The bulk modulus and Debye temperature of crystals that contain lanthanum

The table below holds the bulk modulus and Debye temperature of 17 crystals that contain lanthanum. All values were calculated with MACE-MPA-0 in MACE.

| crystal | bulk modulus (GPa) | elastic Debye temperature (K) |
|---|---|---|
| La3Lu (Imm2) | 32 | 136 |
| La7Co3 (P6_3mc) | 42 | 162 |
| La4Mn3RuSi4 (Pmm2) | 50 | 244 |
| LaLuBiSb (R3m) | 52 | 197 |
| LaSn2Pb (P4/mmm) | 53 | 177 |
| LaTeO (Cmce) | 63 | 214 |
| La3ZnO4 (P-43m) | 79 | 168 |
| LaIrPb2O6 (R-3) | 80 | 226 |
| LaZn3O4 (P-43m) | 100 | 245 |
| LaLu2AlO6 (Pmn2_1) | 123 | 360 |
| Ba2LaTaO6 (C2/m) | 124 | 336 |
| CaLa2MnO6 (R-3) | 125 | 370 |
| La2MnCdO6 (R-3) | 129 | 259 |
| LaYNb2O8 (P2) | 136 | 441 |
| La2YScO6 (P2_1/c) | 146 | 461 |
| La4Zr3HfO14 (R-3m) | 166 | 490 |
| La2CrNiO6 (Fm-3m) | 191 | 481 |

- Of the crystals listed, La2CrNiO6 has the highest bulk modulus, at 191 GPa, and La3Lu the lowest bulk modulus, at 32 GPa.
- The Debye temperature and the bulk modulus tend to increase together across the table.
- An exception is La4Mn3RuSi4: its Debye temperature is higher than that of La3ZnO4 (244 K against 168 K), yet its bulk modulus is lower (50 GPa against 79 GPa).
- LaLu2AlO6 likewise departs from the trend. With a higher Debye temperature than La2MnCdO6 (360 K against 259 K), it has a bulk modulus that is lower, 123 GPa against 129 GPa.